For 19 crystals of space group I4mm, mean nearest-neighbour distance and formation energy were computed with PBE, using CP2K, and are collected below. The mean atomic mass is not a calculated result but follows directly from the formula. Not all of these crystals are known to be makeable, and calculations like these cannot tell. Some are paper crystals only.

```
crystal	mean nearest-neighbour distance (Å)	mean atomic mass (u)	formation energy (eV/atom)
BaHf2PbO6	2.207	79.8	-3.026
Sr3HfMoO7	2.177	54.1	-2.864
CaHfCuO4	2.042	49.4	-2.414
CaZrCuO4	2.056	37.0	-2.364
VWO5	1.829	45.0	-2.131
VMoO5	1.824	32.4	-1.985
ZrPtPb3O7	2.172	85.0	-1.430
Ti2NbCN2	2.116	38.1	-1.322
GaBiTeO2	2.391	87.7	-0.809
YAlInP3	2.605	53.9	-0.562
TaVS5	2.240	56.0	-0.471
CsRbTi4P2C2	2.394	49.6	-0.463
Al3CuPt	2.657	67.9	-0.413
SnPb2TeS2	2.863	120.8	-0.412
NbMo2CN2	2.099	54.1	-0.381
NiIrRuSi6	2.410	57.8	-0.330
VSiGe	2.603	50.6	-0.198
AlCuAg	2.623	66.1	-0.097
In2Ni3Au	2.558	100.4	-0.028
```

- As a rule, though with exceptions, the formation energy is higher in crystals whose mean nearest-neighbour distance is larger.
- Not every pair follows the tendency. The mean nearest-neighbour distance of GaBiTeO2 is larger than that of NbMo2CN2 (2.391 Å versus 2.099 Å), while its formation energy of −0.809 eV/atom is lower than the −0.381 eV/atom of NbMo2CN2.
- Also off the trend are BaHf2PbO6 and VMoO5. The mean nearest-neighbour distance of BaHf2PbO6 is larger (2.207 Å against 1.824 Å), while its formation energy is lower than that of VMoO5 (−3.026 eV/atom against −1.985 eV/atom).
- At the top of the range sits SnPb2TeS2, with a mean nearest-neighbour distance of 2.863 Å. VMoO5 is at the bottom with 1.824 Å.